## Reading a table of crystals that contain carbon: formation energy, elastic constant C13 and elastic constant C44

For this exercise we take 18 crystals that contain carbon and tabulate their formation energy, elastic constant C13 and elastic constant C44. Every value was calculated with SevenNet-l3i5, using SevenNet.

| crystal | formation energy (eV/atom) | C13 (GPa) | C44 (GPa) |
|---|---|---|---|
| Hf2TaC3 (P-3m1) | -0.920 | 167.6 | 185.34 |
| HfMoCN (P4/mmm) | -0.642 | 141.9 | 70.70 |
| Si5SnC6 (P3m1) | -0.006 | 95.2 | 99.16 |
| VMoC (R3m) | -0.261 | 180.4 | 56.32 |
| La6ZnSiC2 (P4/mmm) | -0.256 | 39.5 | 18.75 |
| Ta4C5 (I4/m) | -0.243 | 145.5 | 129.91 |
| Si2GeSnC2 (P3m1) | 0.348 | 77.8 | 20.63 |
| Zr3Ti3In2C2 (P-4m2) | -0.576 | 80.2 | 40.41 |
| Ag2BC2 (I4/mmm) | 1.165 | 62.4 | 2.77 |
| MgTaInC (P-6m2) | -0.184 | 53.9 | 14.11 |
| Hf4VCN4 (R3m) | -1.470 | 179.5 | 120.71 |
| TiSi4C5 (R3m) | -0.203 | 80.1 | 27.08 |
| GeSnPbC (P3m1) | 0.714 | 30.4 | 6.93 |
| Ca3TiBi2C (P-6m2) | -0.389 | 39.2 | 21.84 |
| Si5Ge2C3 (P3m1) | 0.082 | 58.6 | 7.16 |
| Ti3Ta3Al2C4 (P3m1) | -0.750 | 119.2 | 79.47 |
| Si6SnC (P-42m) | 0.199 | 74.7 | 47.54 |
| Si2Sn3C (I-4m2) | 0.523 | 52.7 | 33.42 |

At one end of the range of formation energies stands Ag2BC2, with 1.165 eV/atom. At the other end is Hf4VCN4, with -1.470 eV/atom. The formation energy and the elastic constant C44 broadly move in opposite directions: the crystals with a higher formation energy are, for the most part, those with a lower elastic constant C44. This does not hold for every pair. Although the formation energy of Si5SnC6 (-0.006 eV/atom) is higher than that of Ca3TiBi2C (-0.389 eV/atom), the elastic constant C44 of Si5SnC6 is higher: 99.16 GPa against 21.84 GPa. Comparing Si6SnC with La6ZnSiC2 gives another exception. Although Si6SnC has the higher formation energy, at 0.199 eV/atom against -0.256 eV/atom, its elastic constant C44 of 47.54 GPa is higher than the 18.75 GPa found for La6ZnSiC2. Taking the 3 crystals that contain hafnium on their own, we find a mean formation energy of -1.011 eV/atom. For the remainder the mean is 0.011 eV/atom.